# Calculated minimum direct gaps in crystals that contain oxygen

Calculated minimum direct gaps are given here for 11 crystals that contain oxygen. The method is r2SCAN, and the program is VASP 6.6.1. Before these calculations, all structures were relaxed with PBEsol. Mean atomic masses come from the chemical formula alone.

```json
[
  {"crystal": "MgBeO2 (P3m1)", "mean atomic mass (u)": 16, "minimum direct gap (eV)": 5.3},
  {"crystal": "NbInO4 (P-4m2)", "mean atomic mass (u)": 45, "minimum direct gap (eV)": 2.7},
  {"crystal": "ZnGeSn2O6 (R3)", "mean atomic mass (u)": 47, "minimum direct gap (eV)": 2.6},
  {"crystal": "SnO2 (I4_1/amd)", "mean atomic mass (u)": 50, "minimum direct gap (eV)": 2.5},
  {"crystal": "SrTaSbO6 (F-43m)", "mean atomic mass (u)": 54, "minimum direct gap (eV)": 3.5},
  {"crystal": "Rb2TaNbO6 (Pm)", "mean atomic mass (u)": 54, "minimum direct gap (eV)": 2.9},
  {"crystal": "LaNbSn2O6 (Fm-3m)", "mean atomic mass (u)": 57, "minimum direct gap (eV)": 1.5},
  {"crystal": "TaInO4 (P2/c)", "mean atomic mass (u)": 60, "minimum direct gap (eV)": 4.4},
  {"crystal": "ZrTiPb2O6 (Amm2)", "mean atomic mass (u)": 65, "minimum direct gap (eV)": 2.6},
  {"crystal": "HfO2 (P4_2/nmc)", "mean atomic mass (u)": 70, "minimum direct gap (eV)": 5.3},
  {"crystal": "Hf4Hg3SnO12 (Im-3)", "mean atomic mass (u)": 81, "minimum direct gap (eV)": 3.1}
]
```

Split the table by whether the crystals contain tin. The 4 that do have a mean minimum direct gap of 2.4 eV. The others have a mean of 3.8 eV. No clear link between the mean atomic mass and the minimum direct gap appears in these data.